For 17 films with (001) faces, surface energy and minimum direct gap as calculated with r2SCAN using GPAW 26.7.0.

```
crystal       crystal structure    film  surface energy (J/m²)  minimum direct gap (eV)
CsClO4(001)               F-43m  16.2 Å                  0.068                    6.321
BiS2(001)                  C2/m  13.2 Å                  0.153                    1.735
NaBF4(001)                 Cmcm  10.4 Å                  0.165                    9.134
KHgSe(001)                 C2/m  21.7 Å                  0.169                    1.192
BaMoS4(001)              I4_1/a  12.2 Å                  0.187                    1.440
RbBSe3(001)              P2_1/c   5.9 Å                  0.225                    1.904
AgReO4(001)              I4_1/a   8.5 Å                  0.282                    2.329
BaCl2(001)                 Pnma  18.7 Å                  0.312                    5.683
CaSe(001)             rock salt  11.8 Å                  0.443                    2.693
CsGaS2(001)                C2/c  11.0 Å                  0.459                    3.248
Sr2PdO3(001)               Immm  19.1 Å                  0.727                    0.825
YNbO4(001)                 P2/c   7.9 Å                  1.028                    4.140
RhPSe(001)                P2_13  11.6 Å                  1.146                    0.328
MgTi2O5(001)               Cmcm  10.0 Å                  1.371                    3.064
Hf2N2O(001)                C2/c   7.2 Å                  1.553                    3.533
TaNO(001)                P2_1/c  10.3 Å                  1.852                    2.211
ZrTiO4(001)                P2_1  15.3 Å                  2.593                    2.865
```

Minimum direct gap shows no clear dependence on surface energy among these crystals. Crystals that contain selenium (4 of them) average 1.529 eV in minimum direct gap, against 3.579 eV for the others. Of all entries, NaBF4(001) has the largest minimum direct gap and RhPSe(001) the smallest minimum direct gap, with 9.134 eV and 0.328 eV.